This brief covers 6 crystals of the NiAs type that contain selenium. For each, it gives lattice parameter a, formation energy and density. The values come from SevenNet-0 calculations run in SevenNet 0.13.0.

```
crystal,a (Å),formation energy (eV/atom),density (g/cm³)
CuSe,3.78,-0.08,7.020
FeSe,3.82,-0.10,7.079
CoSe,3.63,-0.16,7.891
NiSe,3.70,-0.24,7.416
VSe,3.74,-0.51,6.105
TiSe,3.42,-1.11,6.097
```

No crystal here exceeds FeSe in lattice parameter a, at 3.82 Å. None falls below TiSe, at 3.42 Å. Sorting by formation energy roughly sorts by lattice parameter a too. The crystals with a higher formation energy mostly show a larger lattice parameter a. CoSe and VSe form an exception. CoSe has a higher formation energy (-0.16 eV/atom against -0.51 eV/atom). Its lattice parameter a is smaller all the same (3.63 Å against 3.74 Å).